## Electron–phonon coupling constant, c-axis Drude plasma energy and c-axis phonon-limited resistivity at 300 K across crystals of space group P-3m1

Table of electron–phonon coupling constant, c-axis Drude plasma energy and c-axis phonon-limited resistivity at 300 K for 10 crystals of space group P-3m1. The calculations were done in the unnamed code with PBEsol.

| crystal | electron–phonon coupling λ | c-axis Drude plasma energy (eV) | c-axis phonon-limited resistivity at 300 K (μΩ cm) |
|---|---|---|---|
| Zr2HfC3 | 0.175 | 3.312 | 15 |
| ZrHf2C3 | 0.184 | 3.420 | 15 |
| LaMg2Ge2 | 0.336 | 4.254 | 21 |
| CaSi2Ge2 | 0.360 | 3.411 | 37 |
| LaCd2Ge2 | 0.383 | 4.846 | 19 |
| In3Ir2 | 0.417 | 4.224 | 29 |
| In3Rh2 | 0.420 | 5.032 | 18 |
| Ti2NbC3 | 0.471 | 5.383 | 16 |
| VMoC2 | 0.830 | 5.033 | 34 |
| Ru3Si2 | 0.841 | 5.613 | 30 |

Electron–phonon coupling constant and c-axis Drude plasma energy tend to go up together here: where the electron–phonon coupling constant is larger, the c-axis Drude plasma energy is mostly higher as well. CaSi2Ge2 and ZrHf2C3 don't fit this. The electron–phonon coupling constant of CaSi2Ge2 is larger (0.360 vs. 0.184), but its c-axis Drude plasma energy of 3.411 eV is lower than the 3.420 eV of ZrHf2C3. The electron–phonon coupling constant of Ru3Si2 is largest in the table at 0.841, while that of Zr2HfC3 is smallest at 0.175.